Crystals of space group Cmcm: minimum optical phonon frequency and volume per atom

For 7 crystals of space group Cmcm I ran PBE calculations in GPAW. The table shows the resulting minimum optical phonon frequency and volume per atom.

```
crystal,min. optical phonon at Γ (cm⁻¹),volume per atom (Å³)
WO3,71.06,14.3
CuAgS,40.01,19.3
K2CuSb,24.13,33.3
MoSiGe,150.52,14.5
Si,57.54,22.1
CaSi,143.52,23.9
Ge3Pb,30.27,28.4
```

Crystals with a higher minimum optical phonon frequency mostly have a smaller volume per atom, though not in every case. One case that doesn't fit is CaSi compared with CuAgS. The minimum optical phonon frequency of CaSi is 143.52 cm⁻¹ and that of CuAgS is 40.01 cm⁻¹, but the volume per atom of CaSi (23.9 Å³) is larger than the 19.3 Å³ of CuAgS. The volume per atom ranges from 14.3 Å³ for WO3 up to 33.3 Å³ for K2CuSb.